Band gaps of crystals that contain oxygen

Calculations with RPBE+D3 in VASP give the band gaps of 10 crystals that contain oxygen, collected in the table below. Before these calculations, the crystal structures had been relaxed with PBE. Unlike the other columns, the mean atomic mass needs no calculation, since the formula alone fixes it.

```
crystal	structure	mean atomic mass (u)	band gap (eV)
Na2CO3	P6_3/mmc	17.7	3.453
Mg2CuO3	Immm	26.7	0.000
Mg2ZnO3	Immm	27.0	2.741
LiGaO2	P4/mmm	27.2	0.876
Mg2CdO3	Immm	34.8	1.722
TeO3	Pnma	43.9	1.254
Na2BiSbO4	P1	55.1	1.325
La2O3	P-3m1	65.2	3.913
CaPbO2	Pmma	69.8	1.562
La2BiO2	I4/mmm	103.8	0.000
```

Whatever connection there may be between band gap and mean atomic mass, it does not show up in these numbers.